**Summary of bulk modulus, shear modulus, elastic constant C11 and elastic constant C44 in crystals of two elements**

r2SCAN+rVV10 calculations in VASP 6.6.1 give the bulk modulus, shear modulus, elastic constant C11 and elastic constant C44 shown below for 9 crystals of two elements.

```
crystal,structure,bulk modulus (GPa),shear modulus (GPa),C11 (GPa),C44 (GPa)
TiC,rock salt,267.6,195.4,547.75,186.19
MoB2,P6/mmm,316.9,168.3,621.98,152.80
Ni3Si,Cu3Au type,241.9,120.5,354.70,152.72
TiAs,rock salt,127.6,73.3,298.91,49.40
WO2,P6_3/mmc,121.2,69.7,565.70,15.44
MoSe2,P6_3/mmc,49.8,34.5,184.53,15.35
GaSb,zinc blende,54.1,31.4,84.65,38.80
ZrSe2,CdI2 type,34.0,23.5,117.79,10.83
HgTe,zinc blende,42.6,13.4,52.37,20.03
```

Of all entries, MoB2 has the highest bulk modulus, at 316.9 GPa, and ZrSe2 the lowest, at 34.0 GPa. Broadly, a crystal with a higher shear modulus also has a higher bulk modulus. One case against the tendency is TiC versus MoB2: shear modulus 195.4 GPa against 168.3 GPa, but bulk modulus 267.6 GPa against 316.9 GPa, so the bulk modulus of TiC is lower.